### Comparison of minimum direct gap, electron affinity and surface energy across films with (11-20) faces

For 7 films with (11-20) faces, we calculated the minimum direct gap, electron affinity and surface energy with PBEsol in VASP 6.6.1, and the results are collected below.

| crystal | crystal structure | film | minimum direct gap (eV) | electron affinity (eV) | surface energy (J/m²) |
|---|---|---|---|---|---|
| AlGaPN(11-20) | R3m | 6.9 Å | 0.662 | 4.19 | 0.517 |
| NaInSe2(11-20) | R-3m | 9.9 Å | 0.995 | 3.95 | 0.452 |
| AlIn4As2P3(11-20) | R3m | 8.3 Å | 1.289 | 3.99 | 0.598 |
| AlBiO3(11-20) | R-3 | 7.6 Å | 2.595 | 3.36 | 0.818 |
| BeGeAs2(11-20) | P3m1 | 9.5 Å | 0.718 | 4.69 | 0.744 |
| AsP(11-20) | R3m | 9.1 Å | 0.152 | 4.82 | 0.621 |
| CaZn2Sb2(11-20) | P-3m1 | 8.8 Å | 0.770 | 3.31 | 0.539 |

Set against each other, the surface energy and the minimum direct gap of these crystals show no clear connection. The surface energy ranges from 0.452 J/m² for NaInSe2(11-20) up to 0.818 J/m² for AlBiO3(11-20).